Calculated mean nearest-neighbour distance, ionisation energy and electron affinity for films with (110) faces

We ran PBEsol calculations in VASP for 10 films with (110) faces, and the table shows the resulting mean nearest-neighbour distance, ionisation energy and electron affinity.

```
crystal        crystal structure                     film  mean nearest-neighbour distance (Å)  ionisation energy (eV)  electron affinity (eV)
MgCdTe2(110)               I-42d                    9.1 Å                                2.753                     5.6                   3.637
ZnSnSb2(110)                   –   9 Å, Sb at the surface                                2.669                     4.5                   4.482
Cd3TeSe2(110)             Cmc2_1                   13.0 Å                                2.629                     5.6                   4.361
ZnSe(110)                      –  12 Å, Se at the surface                                2.406                     5.7                   3.962
Zn2SeS(110)                    –    8 Å, S at the surface                                2.318                     5.8                   3.916
ZnS(110)             zinc blende                    9.5 Å                                2.278                     6.0                   3.617
ScIn2N3(110)                   –  11 Å, Sc at the surface                                2.086                     3.5                   2.889
Mg2Cd3O5(110)                  –   9 Å, Mg at the surface                                2.044                     5.4                   4.449
Ta2O5(110)                  Cmmm                   11.1 Å                                1.905                     6.5                   4.202
SiO2(110)                  I-42d                    8.8 Å                                1.593                     8.2                   4.499
```

- If you sort by electron affinity, SiO2(110) comes out on top with 4.499 eV, while ScIn2N3(110) sits at the bottom with 2.889 eV.
- Knowing the electron affinity of a crystal here tells you little about its mean nearest-neighbour distance.
- ZnSnSb2(110) and Mg2Cd3O5(110) have nearly the same electron affinity (4.482 eV and 4.449 eV), but their mean nearest-neighbour distances clearly differ: 2.669 Å against 2.044 Å.
- Grouping the rows helps here: the crystals that contain oxygen, 3 in all, have a mean electron affinity of 4.383 eV, and the others have a mean of 3.838 eV.